The table below lists the surface energy, mean nearest-neighbour distance, density of states near the Fermi level and work function of 9 films with (100) faces, as I calculated them with PBEsol in the unnamed code.

```
crystal	crystal structure	film	surface energy (J/m²)	mean nearest-neighbour distance (Å)	DOS within 0.2 eV of the Fermi level (states/eV per atom)	work function (eV)
In4CuAg(100)	I422	10.2 Å	0.71	2.720	0.455	4.04
BaSi(100)	Cmcm	9.9 Å	0.84	2.842	0.731	2.69
ZrPtSi2(100)	Pmn2_1	6.1 Å	1.44	2.534	0.504	4.34
V2CoRhGe2(100)	Pmn2_1	3.7 Å	2.09	2.334	1.210	4.65
NbSiAs(100)	P4/nmm	10.4 Å	2.09	2.564	0.415	4.52
CoCu4(100)	C2/m	14.6 Å	2.09	2.462	0.788	4.79
VW3Si6Ge2(100)	C2/m	11.8 Å	2.38	2.547	0.580	4.51
Nb8Au(100)	I4/mmm	4.8 Å	2.88	2.690	0.895	3.71
VCoB2(100)	I-4m2	7.4 Å	4.08	1.933	0.712	4.63
```

In most pairs of crystals, the one with the larger mean nearest-neighbour distance has the smaller work function. The tendency does not hold for NbSiAs(100) and ZrPtSi2(100). The mean nearest-neighbour distance of NbSiAs(100) is larger (2.564 Å against 2.534 Å), but its work function (4.52 eV) is larger than that of ZrPtSi2(100) (4.34 eV).